### Crystals of space group R3 that contain phosphorus and their calculated formation energy and band gap

We calculated the formation energy and band gap of 12 crystals of space group R3 that contain phosphorus with PBEsol, using Quantum ESPRESSO 7.5, and the results are collected in the following table. The values of the mean atomic mass derive from the formula of each crystal, not from the calculations.

```
crystal     formation energy (eV/atom)  mean atomic mass (u)  band gap (eV)
Li2TaPO6                         −2.42                  32.2          3.702
Li2NbPO6                         −2.35                  23.4          3.280
CsCdP3O6                         −1.76                  39.5          3.157
AlGa5P6                          −0.43                  46.8          1.407
Au6AsPS6                         −0.05                 105.7          1.327
Ga2InP3                          −0.31                  57.9          0.905
Al8AsP7                          −0.42                  31.7          0.879
AlGa5Sb3P3                       −0.18                  69.5          0.000
TaNb5P6                          −0.19                  69.3          0.000
TaNbMoP3                         −0.96                  77.1          0.000
Pt4Bi5P3                         −0.29                 159.8          0.000
AlGa7As6P2                       −0.22                  64.2          0.000
```

Despite a similar mean atomic mass, 32.2 u for Li2TaPO6 and 31.7 u for Al8AsP7, the two crystals differ considerably in band gap: 3.702 eV and 0.879 eV. For most of the crystals, a higher mean atomic mass goes together with a smaller band gap. Not all crystals follow this pattern. The mean atomic mass is higher for Au6AsPS6 (105.7 u) than for AlGa7As6P2 (64.2 u), whereas the band gap of Au6AsPS6 (1.327 eV) is larger than that of AlGa7As6P2 (0.000 eV). For the 3 crystals that contain oxygen, the mean band gap amounts to 3.380 eV. The remaining crystals average 0.502 eV.

It is well established that PBEsol tends to underestimate band gaps relative to measurement.